Calculated lattice parameter a, density and band gap of crystals of space group C2/m that contain oxygen

We calculated the lattice parameter a, density and band gap of 7 crystals of space group C2/m that contain oxygen with revPBE+D3, using SIESTA 5.4.2, and list them in the following table.

| crystal | a (Å) | density (g/cm³) | band gap (eV) |
|---|---|---|---|
| Na2CO3 | 9.025 | 2.43 | 4.2 |
| Al4GeO8 | 11.678 | 3.91 | 3.7 |
| Al2O3 | 11.851 | 3.58 | 4.6 |
| AlGaO3 | 12.118 | 4.78 | 3.0 |
| Ga4GeO8 | 12.258 | 5.40 | 2.0 |
| Ga2O3 | 12.412 | 5.70 | 2.0 |
| In4GeO8 | 12.886 | 6.16 | 0.8 |

- In most cases, the higher the density, the larger the lattice parameter a.
- Al4GeO8 runs against this trend: its density is higher than that of Al2O3 (3.91 g/cm³ against 3.58 g/cm³), yet its lattice parameter a is smaller (11.678 Å against 11.851 Å).
- The lattice parameter a increases steadily down the group: Al4GeO8 11.678 Å, Ga4GeO8 12.258 Å, In4GeO8 12.886 Å.
- Na2CO3 sits at the bottom of the lattice parameter a range with 9.025 Å, and In4GeO8 at the top with 12.886 Å.

revPBE+D3 tends to give band gaps below the measured values.